Here 12 crystals of space group Cmmm are set side by side by their Debye temperature, longitudinal speed of sound and volume per atom. Every value was computed with MACE-MPA-0 using MACE.

| crystal | elastic Debye temperature (K) | longitudinal speed of sound (km/s) | volume per atom (Å³) |
|---|---|---|---|
| Pb6Te4SeS | 164.2 | 2.890 | 33.3 |
| LaBi2 | 131.1 | 2.677 | 32.8 |
| YCoIr4 | 295.6 | 4.579 | 16.7 |
| TiNbAl2 | 462.2 | 6.907 | 16.5 |
| TaAlCu | 321.4 | 4.708 | 15.0 |
| Ba2SrHf2TiO9 | 504.7 | 6.380 | 14.0 |
| MnNi5Pt2 | 392.2 | 5.132 | 12.6 |
| TaNbO4 | 437.9 | 6.442 | 12.1 |
| Co3Rh | 492.9 | 6.069 | 12.0 |
| Fe3Co2Ni | 460.2 | 6.063 | 11.7 |
| MnFe3Co2 | 474.9 | 5.824 | 11.5 |
| Mg5CuO6 | 760.3 | 8.422 | 9.6 |

The longitudinal speed of sound spans a range from 2.677 km/s for LaBi2 up to 8.422 km/s for Mg5CuO6. Broadly speaking, a higher Debye temperature goes hand in hand with a higher longitudinal speed of sound in this table. MnFe3Co2 and TaNbO4 go against the tendency: MnFe3Co2 has the higher Debye temperature of the two (474.9 K against 437.9 K), while its longitudinal speed of sound is lower (5.824 km/s against 6.442 km/s). The 3 crystals in the table that contain oxygen have a mean longitudinal speed of sound of 7.081 km/s, compared with 4.983 km/s for the rest.